For 16 crystals that contain sulfur, the Young's modulus, density, elastic constant C13 and elastic constant C44 were calculated with PET-MAD-S 1.6, using UPET 0.3.1. The results are given in the table below. Not all of the crystals considered here are necessarily accessible, since calculations of this kind do not decide that, and some exist only on paper.

```
crystal     structure  Young's modulus (GPa)  density (g/cm³)  C13 (GPa)  C44 (GPa)
CdSn3S4          R-3m                   61.4              5.3       48.6         31
B2TeS2         I4_1md                  149.8              4.2       27.9         65
Hg4TeSeS2        P3m1                   38.5              7.6       32.9         12
In2TeS           R-3m                   53.9              6.1       35.5         23
CdPbS2           R-3m                   67.5              6.8       49.7         29
CdPb2S3         P-3m1                   68.8              7.1       48.0         36
Cd4TeSeS2        P3m1                   42.9              5.3       36.6         13
Ba2Li2CS        P-6m2                   56.1              4.2       24.7         25
Tl2CS            R-3m                   87.2              9.8       56.7         29
Cd6TeSe3S2       P3m1                   42.1              5.3       35.7         13
Mg2SeS           P3m1                   49.8              2.7       34.1         16
AlInS3       P6_3/mmc                   86.2              3.8       46.9         43
Ge4SeS3          R-3m                   89.6              4.7       41.8         56
Cu2ZnSnS4       I-42m                   76.8              4.6       60.7         42
MgCu4S5           I-4                   47.4              4.0       76.7         24
WMo2S9          P-3m1                   86.7              3.6       95.3         61
```

The elastic constant C44 is highest for B2TeS2, at 65 GPa, and lowest for Hg4TeSeS2, at 12 GPa. As a general tendency, the elastic constant C44 is higher where the Young's modulus is higher. One exception concerns Tl2CS and Cu2ZnSnS4. The Young's modulus is higher for Tl2CS (87.2 GPa) than for Cu2ZnSnS4 (76.8 GPa), while the elastic constant C44 of Tl2CS, at 29 GPa, is lower than that of Cu2ZnSnS4, at 42 GPa.